Computed mean nearest-neighbour distance and formation energy in crystals with the rock-salt structure

We calculated the mean nearest-neighbour distance and formation energy of 9 crystals with the rock-salt structure with PET-OMat-S in UPET 0.3.1 and give the results in the table. The mean atomic mass is read off the formula, so it does not depend on the calculations.

```
crystal,mean nearest-neighbour distance (Å),mean atomic mass (u),formation energy (eV/atom)
ZrS,2.6137,62,-1.3794
AlP,2.5313,29,-0.3447
AlN,2.0342,20,-1.2898
InSe,2.9643,97,-0.4363
AlAs,2.6543,51,-0.1902
MnN,2.0313,34,-0.2790
MgS,2.6131,28,-1.4341
NiAs,2.4580,67,-0.0269
PtTe,2.7902,161,-0.1757
```

- The mean atomic mass and the mean nearest-neighbour distance tend to go together. A higher mean atomic mass usually comes with a larger mean nearest-neighbour distance.
- MnN and MgS go the other way. Although the mean atomic mass of MnN is higher (34 u versus 28 u), its mean nearest-neighbour distance of 2.0313 Å is smaller than the 2.6131 Å found for MgS.
- The tendency also breaks for NiAs and AlAs. The mean atomic mass is higher for NiAs (67 u) than for AlAs (51 u), yet the mean nearest-neighbour distance is smaller for NiAs (2.4580 Å) than for AlAs (2.6543 Å).
- The mean nearest-neighbour distance ranges from 2.0313 Å for MnN up to 2.9643 Å for InSe.